Table of net spin moment per atom and density of states near the Fermi level for films with (101) faces

The table contains 6 films with (101) faces together with their net spin moment per atom and density of states near the Fermi level, which were calculated with PBEsol in FLEUR MaX-R8.1. For the geometry, structures that had previously been relaxed with PBE were used.

```
crystal       crystal structure                    film  net moment per atom (μB)  DOS within 0.2 eV of the Fermi level (states/eV per atom)
CoPt(101)                P4/mmm                  13.1 Å                      1.16                                                        1.2
FeNi(101)                P4/mmm                  12.3 Å                      1.67                                                        0.8
Mn2GaHg(101)                  –  9 Å, Hg at the surface                      1.57                                                        0.8
Mn2AlGa(101)                  –  9 Å, Al at the surface                      1.36                                                        0.8
MnGa(101)                     –  9 Å, Ga at the surface                      1.41                                                        0.7
Mn2GaSn(101)                  –  9 Å, Sn at the surface                      1.32                                                        0.7
```

Sorting the crystals by net spin moment per atom did not bring them into any recognisable order of density of states near the Fermi level.